## Calculated outward shift of the neighbours, maximum shift of a host atom and defect formation energy for point defects in crystals that contain nickel

We used MACE with MACE-MPA-0 to calculate the outward shift of the neighbours, maximum shift of a host atom and defect formation energy of 14 point defects in crystals that contain nickel, and the table summarizes what came out.

| crystal | crystal structure | defect | mean outward shift of neighbours (Å) | max. shift of a host atom (Å) | defect formation energy (eV) |
|---|---|---|---|---|---|
| LiAlNi4Se8 | F-43m | Se-on-Ni antisite, cell of 28 atoms | 0.211 | 0.2 | 1.6 |
| MnCoNi6 | P4/mmm | Mn-on-Ni antisite (next to 4 Mn and 8 Ni), cell of 32 atoms | 0.017 | 0.1 | 0.5 |
| Al2NiRh | P4/mmm | Ni-on-Al antisite, cell of 32 atoms | -0.007 | 0.1 | 1.3 |
| Co2NiSi6 | P-3m1 | Co vacancy, cell of 35 atoms | -0.067 | 0.2 | 2.7 |
| Ni3Pt | Cu3Au type | Ni vacancy, cell of 31 atoms | -0.022 | 0.1 | 1.3 |
| Zr3Ni3Sb4 | I-43d | Ni vacancy, cell of 39 atoms | -0.059 | 0.1 | 1.1 |
| Ni3PtSi4 | Pm | Si-on-Ni antisite (site 3 of 3), cell of 32 atoms | 0.049 | 0.2 | 2.4 |
| SrNi2Ge | P6_3/mmc | Sr vacancy, cell of 31 atoms | -0.005 | 0.1 | 2.6 |
| Ni3Si | Cu3Au type | Si-on-Ni antisite, cell of 32 atoms | -0.003 | 0.1 | -0.7 |
| NiCuSi | half-Heusler | Si vacancy, cell of 23 atoms | -0.041 | 0.0 | 2.6 |
| AlNi | R-3m | Ni-on-Al antisite, cell of 32 atoms | -0.036 | 0.1 | -0.7 |
| Al5Ni2Cu2Pt | P3m1 | Al vacancy (next to 6 Al, 1 Cu and 4 Ni), cell of 29 atoms | -0.114 | 0.4 | 2.2 |
| CoNiSiGe | Pmn2_1 | Si-on-Ni antisite, cell of 32 atoms | 0.025 | 0.2 | 1.5 |
| Ni2CuAg3Sn2 | Amm2 | Ni-on-Cu antisite, cell of 32 atoms | -0.020 | 0.2 | 0.0 |

The maximum shift of a host atom does not follow the defect formation energy in any evident way here.

The defects here carry no charge, and their energies assume exchange of atoms with the pure elements.